Oxygen interstitials in crystals that contain sulfur, maximum shift of a host atom and defect formation energy

For each of 14 oxygen interstitials in crystals that contain sulfur, the maximum shift of a host atom and defect formation energy were calculated with MACE-MPA-0, using MACE 0.3.16, and are entered in the table.

| crystal | crystal structure | defect | max. shift of a host atom (Å) | defect formation energy (eV) |
|---|---|---|---|---|
| Mg3SeS2 | I-4m2 | O interstitial, cell of 31 atoms | 0.67 | −0.772 |
| Be4CdSe2S3 | R3m | O interstitial, cell of 31 atoms | 0.46 | −1.251 |
| Sn2TeS3 | Ima2 | O interstitial, cell of 25 atoms | 0.76 | −1.249 |
| MgS | wurtzite | O interstitial, +1.6% biaxial strain in the (0001) plane, cell of 37 atoms | 0.60 | −0.704 |
| Pb2TeS | R-3m | O interstitial, cell of 29 atoms | 0.64 | −0.719 |
| Al2CS | R3m | O interstitial, cell of 29 atoms | 0.65 | −1.422 |
| PtSnS4 | Imma | O interstitial, cell of 25 atoms | 0.57 | −0.843 |
| Zn2CdS3 | I-4m2 | O interstitial, cell of 31 atoms | 0.66 | −0.254 |
| Hf2S | P6_3/mmc | O interstitial, cell of 25 atoms | 0.11 | −5.170 |
| ZnAl2S4 | spinel | O interstitial, cell of 29 atoms | 0.68 | −0.698 |
| MgCdS2 | R-3m | O interstitial, cell of 29 atoms | 0.70 | −1.042 |
| CdZnS2 | P-4m2 | O interstitial, cell of 33 atoms | 0.65 | −0.243 |
| CdS | I-4m2 | O interstitial, +2% biaxial strain in the (001) plane, cell of 33 atoms | 0.52 | −0.150 |
| Mg2Cd2SeS3 | Cmmm | O interstitial, −1% biaxial strain in the (010) plane, cell of 33 atoms | 0.67 | −0.960 |

Between the maximum shift of a host atom and the defect formation energy there is no clear connection in this set.

Defects are neutral. Energies refer to atoms exchanged with the pure elements.